Computed data for crystals that contain gallium: minimum optical phonon frequency, longitudinal speed of sound and elastic constant C11

The table lists the calculated minimum optical phonon frequency, longitudinal speed of sound and elastic constant C11 of 13 crystals that contain gallium, obtained with PBEsol in VASP 6.6.1.

```
crystal	structure	min. optical phonon at Γ (cm⁻¹)	longitudinal speed of sound (km/s)	C11 (GPa)
YGaCu2O4	P-3m1	45.0	5.71	166
Sc3GaPb	Pm-3m	60.9	4.46	162
Al2Ga4Sb3As3	P3m1	28.2	4.59	110
Sc3GaN4	P-43m	201.6	7.32	186
LuGaIn2	P4/mmm	88.3	3.47	111
GaIn2Bi3	I-4m2	19.5	2.84	60
Ga12Mo	Im-3	72.9	4.44	147
Ga3InN4	P-4m2	106.3	6.72	318
Ga3In3AsP5	P3m1	35.1	5.12	128
GaFe3C	Pm-3m	154.9	7.00	499
GaTlSe2	I4/mcm	18.9	2.78	50
ScGaIn2N4	R-3m	88.9	6.82	351
Al2GaIn3P6	P3m1	37.1	5.64	132
```

In the table, the highest minimum optical phonon frequency belongs to Sc3GaN4 (201.6 cm⁻¹) and the lowest minimum optical phonon frequency to GaTlSe2 (18.9 cm⁻¹). Crystals with a higher minimum optical phonon frequency tend to have a higher elastic constant C11.

LuGaIn2 runs against this tendency: its minimum optical phonon frequency is higher than that of YGaCu2O4 (88.3 cm⁻¹ vs. 45.0 cm⁻¹), but its elastic constant C11 is lower (111 GPa vs. 166 GPa). The minimum optical phonon frequency of LuGaIn2 (88.3 cm⁻¹) is close to that of ScGaIn2N4 (88.9 cm⁻¹), whereas their elastic constant C11 differs clearly, at 111 GPa and 351 GPa.